### Computed Poisson's ratio and refractive index of selected crystals that contain chlorine

Table contents: Poisson's ratio and refractive index of 10 crystals that contain chlorine, from PBE+D3(BJ) calculations performed with the unnamed code.

| crystal | structure | Poisson's ratio | long-wavelength refractive index |
|---|---|---|---|
| Sc2Br3Cl3 | R3 | 0.259 | 1.95 |
| CaCdCl4 | P2/m | 0.285 | 1.77 |
| ZnCl2 | R-3m | 0.293 | 1.89 |
| Cd3Br5Cl | Cm | 0.292 | 2.00 |
| Cd3Br2Cl4 | P-1 | 0.294 | 1.91 |
| CdCl2 | R-3m | 0.293 | 1.86 |
| MgZnCl4 | C2/m | 0.277 | 1.79 |
| Zr2TiSnN4Cl4 | Fmm2 | 0.224 | 2.48 |
| MgCl2 | R-3m | 0.261 | 1.70 |
| CaMg3Cl8 | C2/m | 0.262 | 1.69 |

Cd3Br2Cl4 has the highest Poisson's ratio in the table (0.294), and Zr2TiSnN4Cl4 has the lowest Poisson's ratio (0.224). No clear relation between Poisson's ratio and refractive index is apparent in this set. The Poisson's ratio averages 0.291 over the 4 entries that contain cadmium and 0.263 over all other entries.